## Formation energy, mean nearest-neighbour distance and band gap across crystals that contain arsenic

We calculated the formation energy, mean nearest-neighbour distance and band gap of 10 crystals that contain arsenic with r2SCAN, using the unnamed plane-wave code, and collected the results in the table below. The mean atomic mass is not a calculated result. It follows from the formula.

| crystal | formation energy (eV/atom) | mean atomic mass (u) | mean nearest-neighbour distance (Å) | band gap (eV) |
|---|---|---|---|---|
| Al5As2P2N (R3m) | -0.62 | 36.1 | 2.249 | 0.4 |
| Al2GaAsP2 (Imm2) | -0.64 | 43.4 | 2.382 | 1.8 |
| MgZnGe2As4 (I-4) | -0.29 | 66.8 | 2.461 | 0.8 |
| Al4SbAs3 (Cm) | -0.51 | 56.8 | 2.485 | 1.5 |
| NbMoAs4 (P2/m) | -0.44 | 81.4 | 2.581 | 0.0 |
| ZnGa2As2 (Cmmm) | 0.15 | 70.9 | 2.642 | 0.0 |
| In6SbAs4P (P3m1) | -0.33 | 95.1 | 2.644 | 0.0 |
| LaPd2As2 (P4/mmm) | -0.95 | 100.3 | 2.706 | 0.0 |
| Na4HgAs2 (R-3m) | -0.52 | 63.2 | 2.775 | 1.0 |
| MgSn2As2 (R-3m) | -0.27 | 82.3 | 2.781 | 0.0 |

Averaged over the 3 crystals that contain aluminium, the band gap is 1.2 eV. For the others it is 0.3 eV. Ordering the crystals by rising band gap puts them roughly in order of falling mean atomic mass. The tendency does not hold for Al4SbAs3 and Al5As2P2N. With 1.5 eV, Al4SbAs3 has a larger band gap than Al5As2P2N (0.4 eV), while its mean atomic mass, 56.8 u, is higher than that of Al5As2P2N (36.1 u).